Listed are 13 crystals of space group Pm and their mean nearest-neighbour distance and band gap. The calculations used rVV10 and were carried out in VASP.

```
crystal      mean nearest-neighbour distance (Å)  band gap (eV)
Na2C2SN2O                                  1.549           3.48
Au2C2SN2O                                  1.466           1.56
MgGeSn2O4                                  2.070           1.01
Pt2SeSO2                                   2.279           0.30
GePb3Se4                                   2.766           0.27
Ni3PtSi3Ge                                 2.357           0.00
ZnSnS2                                     2.398           0.00
NbSO                                       2.206           0.00
Nb2WMoSe6S2                                2.544           0.00
ZrPtP2Br2                                  2.541           0.00
ZrWMo2Te8                                  2.811           0.00
ReMoTe4                                    2.752           0.00
ZrMo3Te8                                   2.808           0.00
```

Where the band gap is larger, the mean nearest-neighbour distance is mostly smaller. GePb3Se4 and Ni3PtSi3Ge go against this. Although GePb3Se4 has the larger band gap of the two (0.27 eV and 0.00 eV), its mean nearest-neighbour distance of 2.766 Å is larger than the 2.357 Å of Ni3PtSi3Ge. The mean nearest-neighbour distance ranges from 1.466 Å for Au2C2SN2O to 2.811 Å for ZrWMo2Te8.